Minimum direct gap, electron affinity and ionisation energy results for films that contain germanium

The table below lists the minimum direct gap, electron affinity and ionisation energy of 7 films that contain germanium, calculated with HSE06@PBE in GPAW. All calculations used structures previously relaxed at the PBE level.

| crystal | crystal structure | film | minimum direct gap (eV) | electron affinity (eV) | ionisation energy (eV) |
|---|---|---|---|---|---|
| MgGeN2(11-20) | P3m1 | 4.9 Å | 1.852 | 4.231 | 6.1 |
| GeSe2(110) | I-42d | 10.7 Å | 2.340 | 4.449 | 6.8 |
| ZnGeN2(010) | Pna2_1 | 13.0 Å | 2.825 | 4.135 | 7.0 |
| Ge2SiN4(010) | P2_1/m | 6.1 Å | 2.504 | 4.502 | 7.0 |
| SiGeN2O(010) | Cc | 5.7 Å | 3.343 | 3.966 | 7.2 |
| HfGeO4(100) | Cmmm | 9.9 Å | 2.207 | 6.745 | 9.0 |
| SiGeO4(110) | C222_1 | 10.1 Å | 5.787 | 4.072 | 9.7 |

In most cases, the crystals with the larger electron affinity showed the smaller minimum direct gap. The trend did not hold for Ge2SiN4(010) compared with MgGeN2(11-20). Although Ge2SiN4(010) had the larger electron affinity (4.502 eV versus 4.231 eV), its minimum direct gap (2.504 eV) was larger than that of MgGeN2(11-20) (1.852 eV). The electron affinity of ZnGeN2(010) (4.135 eV) was close to that of SiGeO4(110) (4.072 eV), while the minimum direct gap differed markedly, at 2.825 eV and 5.787 eV.